## Table of band gap on the k-point mesh, formation energy and maximum atomic spin moment for crystals of three elements

For 15 crystals of three elements I have put together the band gap on the k-point mesh, formation energy and maximum atomic spin moment below. None of these numbers are measured. They come from PBE+U calculations run in VASP. Gaps under 0.1 eV are given as zero. The mean atomic mass is fixed by the formula, so it is not something the calculations produced.

```
crystal              gap on the k-point mesh (eV)  formation energy (eV/atom)  max. spin moment of an atom (μB)  mean atomic mass (u)
Mn3PF12 (Im-3m)                              0.00                      -2.902                               4.5                    26
RbV4O9 (Ama2)                                1.39                      -2.435                               1.8                    31
NbVO5 (Pnma)                                 1.92                      -2.720                               0.0                    32
Cr8AgO13 (R-3)                               0.00                      -2.063                               2.9                    33
MgCo4O5 (P3m1)                               1.05                      -1.624                               2.7                    34
CrCu5F8 (R-3m)                               0.46                      -1.669                               3.0                    37
La4Mn3O12 (R-3)                              0.85                      -2.956                               3.1                    48
EuTi4Fe8 (I4/mmm)                            0.00                      -0.095                               6.8                    61
EuAl3Pd2 (P6/mmm)                            0.00                      -0.727                               6.7                    74
Gd3MgCo8 (R3m)                               0.00                      -0.128                               7.1                    81
EuGa2Ge4 (Cmcm)                              0.00                      -0.230                               6.8                    83
EuCd4Ni4 (P6_3/mmc)                          0.00                       0.034                               6.7                    93
EuRuSi (Pnma)                                0.00                      -0.406                               6.7                    94
EuZnSe2 (Pnma)                               1.33                      -1.521                               6.7                    94
EuCrSb3 (Pbcm)                               0.00                      -0.367                               6.8                   114
```

Gd3MgCo8 has the largest maximum atomic spin moment in the table, at 7.1 μB. The smallest maximum atomic spin moment belongs to NbVO5, at 0.0 μB. As a rough guide, the crystals whose maximum atomic spin moment is larger are mostly also the ones whose formation energy is higher. Compare Mn3PF12 with MgCo4O5: the maximum atomic spin moment is 4.5 μB for Mn3PF12 and 2.7 μB for MgCo4O5, so Mn3PF12 has the larger maximum atomic spin moment. Even so, its formation energy of -2.902 eV/atom is lower than the -1.624 eV/atom of MgCo4O5. The 5 crystals that contain oxygen have a mean maximum atomic spin moment of 2.1 μB, the others one of 6.2 μB. Although EuGa2Ge4 and EuZnSe2 hardly differ in maximum atomic spin moment (6.8 μB, 6.7 μB), they differ clearly in formation energy (-0.230 eV/atom, -1.521 eV/atom).